Calculations with BEEF-vdW in VASP 6.6.1 yield the density of states near the Fermi level and mean nearest-neighbour distance for 15 crystals that contain titanium. These values make up the table. No calculation enters the mean atomic mass. It is derived from the formula of each crystal.

```
crystal,structure,mean atomic mass (u),DOS within 0.2 eV of the Fermi level (states/eV per atom),mean nearest-neighbour distance (Å)
TiTaRu2,Heusler,107.7,1.006,2.71
Ti2TaPd3Ge3,Amm2,90.4,0.580,2.58
Ti3Pd5,P4/mmm,84.5,0.803,2.69
Ti2CoRuSb2,R3m,83.2,0.957,2.57
Hf2TiC3,I4/mmm,73.5,0.139,2.23
TiWSi2Ge2,F222,72.2,0.428,2.55
Ti3Pd2,I4/mmm,71.3,1.184,2.69
TiTaAlC,P6_3mc,67.0,0.352,2.32
TiSe,WC type,63.4,0.242,2.61
TiNbSi2Ge2,F222,57.0,0.304,2.59
Ti3Co4,I4/mmm,54.2,1.058,2.54
Ti3Co2Cu,P4/mmm,54.2,1.268,2.59
HfTi3N4,I4/mmm,47.3,0.441,2.16
Ti2N,CdI2 type,36.6,1.070,2.10
BaNaTi2O6,P4/mmm,35.2,0.524,2.15
```

At 1.268 states/eV per atom, the density of states near the Fermi level of Ti3Co2Cu is the highest in the table. At the other end stands Hf2TiC3, with 0.139 states/eV per atom. The density of states near the Fermi level and the mean nearest-neighbour distance show no clear relation in this table.